**Data on density, volume per atom and band gap for crystals that contain potassium**

Listed below are 14 crystals that contain potassium with their density, volume per atom and band gap, as obtained from r2SCAN calculations in GPAW.

| crystal | density (g/cm³) | volume per atom (Å³) | band gap (eV) |
|---|---|---|---|
| KLiS (P6_3/mmc) | 1.9 | 22.736 | 3.383 |
| KN3 (P4/mmm) | 2.0 | 16.994 | 4.092 |
| K2Se (antifluorite) | 2.3 | 37.363 | 2.572 |
| KYMgH6 (P3m1) | 2.7 | 10.646 | 2.338 |
| K2MgC2O6 (R-3m) | 2.8 | 11.960 | 4.875 |
| K2PdC2 (P-3m1) | 2.9 | 23.761 | 1.553 |
| K2AgSbCl6 (Fm-3m) | 2.9 | 29.560 | 1.544 |
| KBaI3 (P4/mbm) | 3.3 | 55.347 | 3.892 |
| KAgCl2 (P-3m1) | 3.6 | 25.408 | 3.178 |
| KTaS3 (R3m) | 4.5 | 23.402 | 0.783 |
| KTaS3 (cubic perovskite) | 4.6 | 22.699 | 0.000 |
| KSn2 (cubic Laves) | 4.9 | 30.945 | 0.000 |
| KScNb2O6 (I-42m) | 5.0 | 12.055 | 0.000 |
| K2TiWO6 (P4/mmm) | 5.6 | 12.085 | 0.000 |

The table shows a tendency for the band gap to be smaller in crystals whose density is higher. An exception is KBaI3: its density is higher than that of KYMgH6 (3.3 g/cm³ against 2.7 g/cm³), but its band gap is larger (3.892 eV against 2.338 eV).